Computed density, density of states near the Fermi level and volume per atom for crystals with the rock-salt structure that contain phosphorus

Table 1 lists the density, density of states near the Fermi level and volume per atom of 6 crystals with the rock-salt structure that contain phosphorus, calculated at the PBEsol level with ABINIT 10.8.3. From the formula alone, the mean atomic mass is fixed, so it is not a computed result.

```
crystal  density (g/cm³)  DOS within 0.2 eV of the Fermi level (states/eV per atom)  volume per atom (Å³)  mean atomic mass (u)
ScP                 3.48                                                       0.13                  18.1                 37.97
InP                 5.95                                                       0.53                  20.4                 72.90
SnP                 5.91                                                       0.32                  21.0                 74.84
YP                  4.53                                                       0.11                  22.0                 59.94
AlP                 3.01                                                       0.33                  16.0                 28.98
BP                  3.50                                                       0.37                   9.9                 20.89
```

Across the table, volume per atom and mean atomic mass broadly rise together. For YP and InP, the trend does not hold: the volume per atom is 22.0 Å³ for YP and 20.4 Å³ for InP, whereas the mean atomic mass is 59.94 u and 72.90 u, respectively, so the mean atomic mass of YP is lower. Of all entries, YP has the largest volume per atom (22.0 Å³) and BP the smallest (9.9 Å³).